# Calculated mean nearest-neighbour distance and density of crystals of space group R3m

Listed below are the mean nearest-neighbour distance and density of 14 crystals of space group R3m, as calculated with PET-OMat-S+D3(BJ) in UPET. The mean atomic mass is not a result of the calculations. It follows directly from the chemical formula. As with any set of calculations of this kind, it remains open whether every crystal can be made. Some are known only on paper.

```
crystal,mean nearest-neighbour distance (Å),density (g/cm³),mean atomic mass (u)
AlBN2,1.6413,3.3,16.45
AlBP2,2.0692,2.6,24.93
ZnS,2.3290,4.2,48.72
Al4GaP5,2.3593,2.7,33.25
Zn3HgSeS3,2.3836,5.5,71.49
GaInP2,2.4056,4.5,61.62
GaInSe2,2.5760,5.3,85.62
MgZnHg6Te6SeS,2.6421,7.1,135.62
Al2Ga3Sb5,2.6566,5.0,87.19
ScInTeSe2,2.7510,5.7,89.06
ScSbTeSe2,2.7934,5.7,90.45
BiSbTeSe2,2.9073,7.0,123.26
BiSb7Te12,3.0249,6.7,129.62
Bi3SbTe6,3.0810,7.5,151.43
```

Of all entries, Bi3SbTe6 has the largest mean nearest-neighbour distance (3.0810 Å) and AlBN2 the smallest (1.6413 Å). As a tendency, mean nearest-neighbour distance and mean atomic mass rise together. Entries with a larger mean nearest-neighbour distance generally show a higher mean atomic mass. Not every pair follows this. ScSbTeSe2 has a larger mean nearest-neighbour distance than MgZnHg6Te6SeS, 2.7934 Å against 2.6421 Å, yet its mean atomic mass is lower: 90.45 u against 135.62 u.